# Calculated maximum atomic spin moment, work function and density of states near the Fermi level of films that contain manganese

The table lists the calculated maximum atomic spin moment, work function and density of states near the Fermi level of 11 films that contain manganese, obtained with LDA in CP2K 2026.2. Structures had previously been relaxed with PBE.

| crystal | crystal structure | film | max. spin moment of an atom (μB) | work function (eV) | DOS within 0.2 eV of the Fermi level (states/eV per atom) |
|---|---|---|---|---|---|
| MnO(001) | rock salt | 6.7 Å | 4.78 | 2.83 | 0.291 |
| MnZn3(111) | Cu3Au type | 8.8 Å | 3.98 | 4.53 | 0.542 |
| Mn2Al5(100) | P4/mbm | 13.2 Å | 3.22 | 4.14 | 0.550 |
| CsMn2P2(101) | I4/mmm | 11.1 Å | 3.40 | 3.67 | 0.564 |
| MnCr2Te6(001) | – | 8 Å, Cr at the surface | 3.53 | 5.12 | 0.571 |
| MnNiP(010) | Pnma | 5.2 Å | 3.70 | 4.59 | 0.637 |
| MnNi2Ge(110) | Heusler | 8.2 Å | 4.21 | 4.46 | 0.654 |
| CaMnBi2(100) | P4/nmm | 4.6 Å | 4.18 | 4.18 | 0.731 |
| CaMnSi(100) | P4/nmm | 9.8 Å | 2.88 | 3.44 | 0.829 |
| MnNi3(111) | Cu3Au type | 8.2 Å | 3.91 | 4.85 | 1.073 |
| Mn3Sn(0001) | P6_3/mmc | 4.3 Å | 3.64 | 4.26 | 1.170 |

The table shows no clear relation between density of states near the Fermi level and maximum atomic spin moment.